## A table of films with (100) faces with their surface energy and mean nearest-neighbour distance

Each row is one of 10 films with (100) faces. The surface energy and mean nearest-neighbour distance come from calculations with MACE-MPA-0. The program was MACE 0.3.16.

```
crystal         crystal structure    film  surface energy (J/m²)  mean nearest-neighbour distance (Å)
TiSiGe(100)                  Fdd2   6.2 Å                  1.698                                 2.53
Na2BiSbO4(100)                 C2  11.8 Å                  0.442                                 2.13
MgSc2Ga2(100)              P4/mbm  14.5 Å                  1.439                                 2.74
BiSbTe3(100)                 Immm   6.8 Å                  0.236                                 3.05
ZnGaCuIr(100)               I-4m2   3.8 Å                  1.168                                 2.54
TiMoN(100)                   Imma   4.1 Å                  2.088                                 2.00
Co3NiSi4(100)                P2_1   8.9 Å                  2.231                                 2.27
FeCoAs2(100)               Pmn2_1   8.5 Å                  1.335                                 2.30
MgSiO3(100)                  C2/m  12.3 Å                  0.198                                 1.72
MgSn(100)                    Pmmn   5.3 Å                  0.503                                 2.98
```

Do not look for a pattern between mean nearest-neighbour distance and surface energy here. The table shows none. Co3NiSi4(100) and FeCoAs2(100) have almost the same mean nearest-neighbour distance: 2.27 Å and 2.30 Å. Their surface energy differs clearly, 2.231 J/m² against 1.335 J/m². The mean nearest-neighbour distance ranges from 1.72 Å for MgSiO3(100) to 3.05 Å for BiSbTe3(100).